Calculated formation energy and density for crystals of space group I4/m

The following data cover 10 crystals of space group I4/m. For each, the table gives the formation energy and density, calculated with PET-MAD-S 1.6 in UPET 0.3.1.

```
crystal      formation energy (eV/atom)  density (g/cm³)
Sc5PN4                           −1.926             4.06
Cs4SnPb3I12                      −1.309             4.76
Sc4GaN5                          −1.789             4.83
V4N5                             −1.165             5.60
Nb4N5                            −1.251             7.26
ScCd4                            −0.146             7.73
Nb5Te4                           −0.449             8.05
TaNb4N5                          −1.186             9.52
Ta4N5                            −1.279            13.04
PtIr4                             0.042            22.19
```

Of the crystals listed, PtIr4 has the highest formation energy, at 0.042 eV/atom, and Sc5PN4 has the lowest formation energy, at −1.926 eV/atom. As a rule, crystals with a higher formation energy also have a higher density, though the tendency is not strict. V4N5 and Ta4N5 show an exception. The formation energy is higher for V4N5 (−1.165 eV/atom, against −1.279 eV/atom for Ta4N5), yet the density of V4N5 is lower: 5.60 g/cm³ against 13.04 g/cm³. Consider V4N5 −1.165 eV/atom, Nb4N5 −1.251 eV/atom, Ta4N5 −1.279 eV/atom. Here one element moves down its group while the rest stay the same, and the formation energy decreases each time. Averaged over the 6 crystals that contain nitrogen, the formation energy is −1.433 eV/atom, compared with −0.465 eV/atom for the rest.